**Volume per atom, density of states near the Fermi level and formation energy of crystals that contain nickel**

The values in the table are computed ones: the volume per atom, density of states near the Fermi level and formation energy of 10 crystals that contain nickel, from PBEsol runs in the unnamed plane-wave code.

| crystal | volume per atom (Å³) | DOS within 0.2 eV of the Fermi level (states/eV per atom) | formation energy (eV/atom) |
|---|---|---|---|
| Ni3Ag3Sn2 (P4mm) | 15.2 | 0.6 | -0.0453 |
| In3Ni (Immm) | 20.5 | 0.4 | -0.0492 |
| Al5NiCu2Ag2 (Cm) | 14.7 | 0.2 | -0.2277 |
| ZnNi (CsCl type) | 11.5 | 0.6 | -0.2554 |
| TiAl2Ni (Pmc2_1) | 14.0 | 0.8 | -0.3376 |
| NiSi2 (I4/mcm) | 12.2 | 0.3 | -0.3404 |
| NiIrGe2 (Pmc2_1) | 14.3 | 0.3 | -0.3617 |
| NiIr2Si6 (I4/mmm) | 14.5 | 0.3 | -0.5407 |
| NiSi (Pmmn) | 11.3 | 0.3 | -0.5460 |
| CaNiH3 (cubic perovskite) | 8.4 | 0.2 | -0.5541 |

In the volume per atom column the two ends are In3Ni and CaNiH3: In3Ni has the largest volume per atom with 20.5 Å³, and CaNiH3 the smallest volume per atom with 8.4 Å³. If you compare two crystals from the table, the one with the higher formation energy usually also has the larger volume per atom. An example that breaks the trend is ZnNi, which has a higher formation energy than NiIr2Si6 (-0.2554 eV/atom and -0.5407 eV/atom) but a volume per atom that is smaller (11.5 Å³ and 14.5 Å³).